Elastic constant C44 and minimum direct gap of crystals that contain lithium: Calculated Values

The table lists the elastic constant C44 and minimum direct gap of 14 crystals that contain lithium, calculated with PBEsol in VASP.

```
crystal                C44 (GPa)  minimum direct gap (eV)
LiBiCl6 (R-3)               9.06                     0.73
LiZnSb (half-Heusler)      34.93                     0.76
BaLiAs (P6_3/mmc)          31.25                     0.84
LiGaO2 (P4/mmm)           139.69                     1.12
LiInSe2 (P-4m2)            16.27                     1.18
BaLi4P2 (I4_1/amd)          4.83                     1.30
Li2HgI4 (P-42m)             8.27                     1.52
LiInS2 (R-3m)              28.92                     1.81
LiTaO2 (P6_3/mmc)          65.61                     1.92
LiBS2 (I-42d)              57.92                     2.21
KLiMgTe2 (I-4m2)            3.08                     2.31
LiGeBS4 (I-4)              33.60                     2.88
Li2Se (antifluorite)       28.54                     3.37
Li3PO4 (I-42m)             63.02                     6.51
```

Of all entries, LiGaO2 reaches the highest elastic constant C44 (139.69 GPa) and KLiMgTe2 the lowest (3.08 GPa). The elastic constant C44 and the minimum direct gap vary here without an evident connection.